### Films that contain strontium: density of states near the Fermi level and mean nearest-neighbour distance

The values in the table are computed ones: the density of states near the Fermi level and mean nearest-neighbour distance of 6 films that contain strontium, from PBE runs in VASP.

```json
[
  {"crystal": "SrMg(110)", "crystal structure": "CsCl type", "film": "11.8 Å", "DOS within 0.2 eV of the Fermi level (states/eV per atom)": 1.031, "mean nearest-neighbour distance (Å)": 3.494},
  {"crystal": "BaSr2LaMg4(010)", "crystal structure": "–", "film": "8 Å, La at the surface", "DOS within 0.2 eV of the Fermi level (states/eV per atom)": 1.139, "mean nearest-neighbour distance (Å)": 3.346},
  {"crystal": "SrPb(010)", "crystal structure": "Cmcm", "film": "18.6 Å", "DOS within 0.2 eV of the Fermi level (states/eV per atom)": 0.444, "mean nearest-neighbour distance (Å)": 3.339},
  {"crystal": "SrAg2(110)", "crystal structure": "–", "film": "8 Å, Ag at the surface", "DOS within 0.2 eV of the Fermi level (states/eV per atom)": 0.491, "mean nearest-neighbour distance (Å)": 2.959},
  {"crystal": "SrSi(100)", "crystal structure": "Cmcm", "film": "7.2 Å", "DOS within 0.2 eV of the Fermi level (states/eV per atom)": 0.766, "mean nearest-neighbour distance (Å)": 2.858},
  {"crystal": "SrAlGe(11-20)", "crystal structure": "P-6m2", "film": "6.5 Å", "DOS within 0.2 eV of the Fermi level (states/eV per atom)": 0.381, "mean nearest-neighbour distance (Å)": 2.761}
]
```

If you compare two crystals from the table, the one with the larger mean nearest-neighbour distance usually also has the higher density of states near the Fermi level. The tendency does not hold for SrPb(010) and SrSi(100). The mean nearest-neighbour distance of SrPb(010) is larger, 3.339 Å compared with 2.858 Å, but its density of states near the Fermi level, 0.444 states/eV per atom, is lower than that of SrSi(100), 0.766 states/eV per atom. In the density of states near the Fermi level column the two ends are BaSr2LaMg4(010) and SrAlGe(11-20): BaSr2LaMg4(010) has the highest density of states near the Fermi level with 1.139 states/eV per atom, and SrAlGe(11-20) the lowest density of states near the Fermi level with 0.381 states/eV per atom.